Here you find 8 crystals of space group P4/mmm, each with its formation energy, Fermi velocity and minimum optical phonon frequency. These numbers come from PBEsol calculations run in VASP 6.6.1.

| crystal | formation energy (eV/atom) | mean Fermi velocity (×10⁵ m/s) | min. optical phonon at Γ (cm⁻¹) |
|---|---|---|---|
| AlSb | 0.176 | 12.9 | 122 |
| AgPd2Sn | -0.374 | 5.1 | 98 |
| NbCo2Pt | -0.403 | 3.1 | 131 |
| HfMoC2 | -0.462 | 6.7 | 165 |
| Be2PtRu | -0.489 | 4.9 | 118 |
| LiInPt2 | -0.594 | 8.1 | 98 |
| SrAgO2 | -1.584 | 8.2 | 94 |
| NbTeF2 | -1.768 | 4.7 | 70 |

- AlSb has the highest formation energy of all entries (0.176 eV/atom), while NbTeF2 has the lowest (-1.768 eV/atom).
- On the whole, a higher minimum optical phonon frequency tends to come with a higher formation energy.
- An exception: HfMoC2 has a minimum optical phonon frequency of 165 cm⁻¹ and AlSb one of 122 cm⁻¹, so the minimum optical phonon frequency of HfMoC2 is higher. Even so, the formation energy of HfMoC2 (-0.462 eV/atom) is lower than that of AlSb (0.176 eV/atom).